**Computed electron affinity, band gap and ionisation energy for films with (100) faces that contain oxygen**

The table lists the electron affinity, band gap and ionisation energy of 11 films with (100) faces that contain oxygen, calculated with PBEsol in the unnamed plane-wave code.

| crystal | crystal structure | film | electron affinity (eV) | band gap (eV) | ionisation energy (eV) |
|---|---|---|---|---|---|
| ZrHfO4(100) | I-4m2 | 8.0 Å | 2.845 | 3.930 | 6.775 |
| Sr2ZrHfO6(100) | I4/m | 11.5 Å | 2.122 | 3.902 | 6.024 |
| ZrO2(100) | P4_2/nmc | 7.2 Å | 2.458 | 3.444 | 5.902 |
| MgTaNbO6(100) | P-42_1m | 4.7 Å | 4.896 | 3.090 | 7.986 |
| CdSO4(100) | Pmn2_1 | 6.5 Å | 4.613 | 3.049 | 7.662 |
| LaTaSiGeO8(100) | I-4m2 | 6.9 Å | 4.122 | 3.041 | 7.163 |
| MgSb2O6(100) | P4_2/mnm | 4.7 Å | 6.235 | 1.831 | 8.066 |
| TiGeO4(100) | Cmmm | 12.8 Å | 6.016 | 1.584 | 7.601 |
| Hf2Ti2SeO7(100) | – | 12 Å, Se at the surface | 4.707 | 1.319 | 6.026 |
| ThSeO(100) | P4/nmm | 10.0 Å | 2.952 | 1.292 | 4.244 |
| Sr3SiO(100) | Pnma | 10.6 Å | 1.730 | 0.150 | 1.879 |

The ionisation energy follows the electron affinity in most cases: a larger electron affinity, a higher ionisation energy. Hf2Ti2SeO7(100) and LaTaSiGeO8(100) do not follow this: Hf2Ti2SeO7(100) has the larger electron affinity (4.707 eV against 4.122 eV), but its ionisation energy is lower (6.026 eV against 7.163 eV). Splitting the table into the 3 crystals that contain zirconium and the rest gives mean electron affinities of 2.475 eV and 4.409 eV. MgSb2O6(100) has the largest electron affinity in the table (6.235 eV), and Sr3SiO(100) has the smallest electron affinity (1.730 eV).